Listed here are the distance to the site's neighbours and change in volume per atom of 11 point defects in crystals that contain boron. All values were obtained from PET-MAD-S 1.6 calculations run in UPET.

```
crystal    crystal structure                                             defect  mean distance to neighbours (Å)  change in volume (%)
OsB2                    Pmmn                                            12.5% C                            1.815                  -1.2
ScCo3B2               P6/mmm                         Mg-doped, cell of 36 atoms                            2.850                  -0.3
ZrB2                  P6/mmm                         Mo-doped, cell of 54 atoms                            2.526                  -0.8
CaPdBN                P4/nmm                          O-doped, cell of 32 atoms                            1.374                  -0.2
GaB2As3                 Imm2                                              10% C                            2.076                  -0.6
BN                  wurtzite                         Ga-doped, cell of 72 atoms                            1.797                   2.3
Al2BAs3                 P3m1                         Te-doped, cell of 24 atoms                            2.297                   2.2
InB3Sb2P2                 Pm                                             25% Se                            2.019                  -0.4
AlBAsN                    Cm  25% Sn, −1.5% biaxial strain in the (10-10) plane                            2.203                   1.9
ThCr2B6                 Immm                                            8.33% F                            2.062                   4.3
ReB2                P6_3/mmc                                           12.5% Mo                            2.261                   0.6
```

The values of change in volume per atom show no clear dependence on distance to the site's neighbours here. Although the distance to the site's neighbours is nearly equal for OsB2 with 12.5% C (1.815 Å) and Ga-doped BN (1.797 Å), their change in volume per atom differs clearly: -1.2 % against 2.3 %.